## Crystals that contain hafnium compared by volume per atom and density of states near the Fermi level

Using RPBE in VASP, we computed the volume per atom and density of states near the Fermi level of 13 crystals that contain hafnium. The table summarizes what came out. Unlike the other columns, the mean atomic mass needs no calculation, since the formula alone determines it.

| crystal | volume per atom (Å³) | DOS within 0.2 eV of the Fermi level (states/eV per atom) | mean atomic mass (u) |
|---|---|---|---|
| HfTa3 (P-6m2) | 19.84 | 1.46 | 180.3 |
| Hf2Cd (I4/mmm) | 22.63 | 0.65 | 156.5 |
| HfTaC2 (P-6m2) | 11.98 | 0.55 | 95.9 |
| Hf2TiNbN4 (I-4m2) | 11.25 | 0.45 | 69.2 |
| Hf2TiTaN4 (I-4m2) | 11.16 | 0.42 | 80.2 |
| ZrHf2TaN4 (I-4m2) | 11.71 | 0.37 | 85.6 |
| HfNbN2 (P-6m2) | 11.47 | 0.36 | 74.9 |
| HfRuSn2O6 (P4/mmm) | 13.59 | 0.35 | 61.3 |
| HfWSe8 (P422) | 24.30 | 0.31 | 99.4 |
| ZrHfN2 (P-6m2) | 12.11 | 0.28 | 74.4 |
| HfN (NiAs type) | 11.88 | 0.27 | 96.2 |
| Hf2PN (R-3m) | 14.97 | 0.23 | 100.5 |
| ZrHfAlN3 (P3m1) | 11.08 | 0.16 | 56.5 |

Of the crystals listed, HfWSe8 has the largest volume per atom (24.30 Å³) and ZrHfAlN3 has the smallest volume per atom (11.08 Å³). The table shows a positive tendency between volume per atom and mean atomic mass. A larger volume per atom mostly comes with a higher mean atomic mass. A counterexample: HfRuSn2O6 (volume per atom 13.59 Å³, mean atomic mass 61.3 u) and Hf2TiTaN4 (volume per atom 11.16 Å³, mean atomic mass 80.2 u). The volume per atom of HfRuSn2O6 is larger, yet its mean atomic mass is lower.